Listed are 8 crystals that contain carbon with their band gap and effective electron mass, as calculated with PBEsol+SOC in GPAW. Structural relaxation preceded these calculations and was done with PBEsol.

<table>
<tr><th>crystal</th><th>structure</th><th>band gap (eV)</th><th>electron mass (mₑ)</th></tr>
<tr><td>Si3SnC4</td><td>P-43m</td><td>1.68</td><td>0.60</td></tr>
<tr><td>Cs2PdC2</td><td>P-3m1</td><td>1.53</td><td>0.44</td></tr>
<tr><td>Rb2PdC2</td><td>P-3m1</td><td>1.43</td><td>0.42</td></tr>
<tr><td>K2PdC2</td><td>P-3m1</td><td>1.27</td><td>0.37</td></tr>
<tr><td>TiSi2C3</td><td>P6_3mc</td><td>1.09</td><td>0.92</td></tr>
<tr><td>ZrSiC2</td><td>R3m</td><td>0.90</td><td>0.49</td></tr>
<tr><td>Na2PdC2</td><td>P-3m1</td><td>0.65</td><td>0.21</td></tr>
<tr><td>ZrSi2C3</td><td>P6_3mc</td><td>0.56</td><td>0.55</td></tr>
</table>

Across these crystals, the band gap gives no clear indication of the effective electron mass.